Using r2SCAN within VASP 6.6.1, we calculated the volume per atom and density of 13 crystals that contain carbon. The results are collected in the table. The mean atomic mass is fixed by the chemical formula and therefore does not depend on the calculations.

```
crystal,structure,volume per atom (Å³),density (g/cm³),mean atomic mass (u)
V2Ge2SnC,I-4m2,18.01,5.806,63
Zr2Hf4P5C,Cm,17.14,8.586,89
GeC5,P3m1,7.69,4.776,22
OsC2,Pmmn,11.24,10.551,71
Zr5C2N3,C2/m,12.48,6.948,52
Si7C,P-43m,17.27,2.508,26
TaNb2P2C,Cm,14.72,8.288,73
Ge4SnC5,I-4m2,12.72,6.128,47
ZrTa2C3,P-3m1,11.71,11.558,82
Ta5Ge3PbC3,P3m1,18.28,10.339,114
Ge4SnC,P3m1,21.11,5.521,70
Sc3C2F,P-3m1,13.23,3.722,30
Si11C5,Pm,14.26,2.686,23
```

The density ranges from 2.508 g/cm³ for Si7C to 11.558 g/cm³ for ZrTa2C3. With some exceptions, the crystals with a higher density also show a higher mean atomic mass. One departure from the trend concerns GeC5 and Si7C: the density of GeC5 is higher (4.776 g/cm³ versus 2.508 g/cm³), yet its mean atomic mass (22 u) is lower than that of Si7C (26 u). For Si7C the volume per atom is 17.27 Å³, whereas for GeC5 it is 7.69 Å³. This difference outweighs the heavier atoms of Si7C, which is consequently the less dense crystal. A comparable exception arises for OsC2 and Zr2Hf4P5C. The higher density belongs to OsC2 (10.551 g/cm³, compared with 8.586 g/cm³ for Zr2Hf4P5C), but the mean atomic mass of OsC2, 71 u, is lower than that of Zr2Hf4P5C, 89 u. Although the atoms of Zr2Hf4P5C are heavier, it is the less dense of the two because they occupy more space, with a volume per atom of 17.14 Å³ compared with 11.24 Å³ for OsC2. Crystals that contain tantalum, 3 in number, show a mean density of 10.062 g/cm³, whereas the others show a mean of 5.723 g/cm³. The present calculations do not address whether each of these crystals can be prepared, and certain of them are purely hypothetical.